**Band gaps across crystals that contain arsenic**

Listed are 14 crystals that contain arsenic with their band gaps, as calculated with r2SCAN in VASP. Before the calculations, each structure was relaxed with PBEsol. The mean atomic mass is not a calculated result but follows from the formula.

| crystal | structure | mean atomic mass (u) | band gap (eV) |
|---|---|---|---|
| Na2NbAsO6 | R32 | 31 | 2.1 |
| Al4Ga3As2P5 | R3m | 44 | 1.2 |
| Al4SbAsP2 | I-4 | 46 | 1.5 |
| BaCdAs2O7 | P-1 | 47 | 3.2 |
| Ga6AsP5 | C222 | 54 | 1.8 |
| Ga2AsN | Cm | 57 | 0.0 |
| SrNiCuAs2 | I-4m2 | 72 | 0.0 |
| Al2Ga2In3As7 | R3m | 76 | 0.5 |
| Al2Ga3Sb3As2 | Imm2 | 78 | 0.7 |
| SrMnAgAs2 | I-4m2 | 80 | 0.0 |
| NbAs2 | Pa-3 | 81 | 0.0 |
| CuAg2AsSe4 | Aem2 | 84 | 0.0 |
| Ge2SnAs | Pmm2 | 85 | 0.0 |
| RbYCdAs2 | Cmc2_1 | 87 | 1.1 |

The band gap and the mean atomic mass largely run against each other: a larger band gap usually comes with a lower mean atomic mass. RbYCdAs2 departs from this. Its band gap is larger than that of Ga2AsN (1.1 eV against 0.0 eV), yet its mean atomic mass is higher (87 u against 57 u).